Crystals that contain tin compared by volume per atom and density

In this section we look at 7 crystals that contain tin, whose volume per atom and density were calculated with PBE in VASP 6.6.1 and are given in the table below. Unlike the other columns, the mean atomic mass is not calculated but simply read off from the formula.

| crystal | structure | volume per atom (Å³) | mean atomic mass (u) | density (g/cm³) |
|---|---|---|---|---|
| TiSi2SnO8 | Imm2 | 9.8 | 29.23 | 4.933 |
| CaSnF4 | P2_1 | 18.0 | 39.13 | 3.620 |
| SiSnS4 | P2 | 25.8 | 45.84 | 2.952 |
| Li4InAgSn2 | R-3m | 18.6 | 60.98 | 5.436 |
| Ge3SnTe4 | P4/mmm | 28.7 | 105.88 | 6.134 |
| Ag12Sn3Sb | Pmm2 | 19.5 | 110.77 | 9.423 |
| Ag2Sn | antifluorite | 23.4 | 111.48 | 7.924 |

On the whole, crystals with a higher density also tend to have a higher mean atomic mass, although the trend is not without exceptions. TiSi2SnO8 is one case that doesn't fit. Its density of 4.933 g/cm³ is higher than the 2.952 g/cm³ of SiSnS4. Its mean atomic mass of 29.23 u is lower than the 45.84 u of SiSnS4.

The atoms of SiSnS4 occupy more room than those of TiSi2SnO8, at 25.8 Å³ per atom against 9.8 Å³. Because density equals mean atomic mass divided by volume per atom, this is why SiSnS4 is less dense even though its atoms are heavier. For the 3 crystals that contain silver, the mean density is 7.594 g/cm³, and for all the others it is 4.410 g/cm³. In the table, Ag12Sn3Sb has the highest density and SiSnS4 the lowest, with values of 9.423 g/cm³ and 2.952 g/cm³ respectively.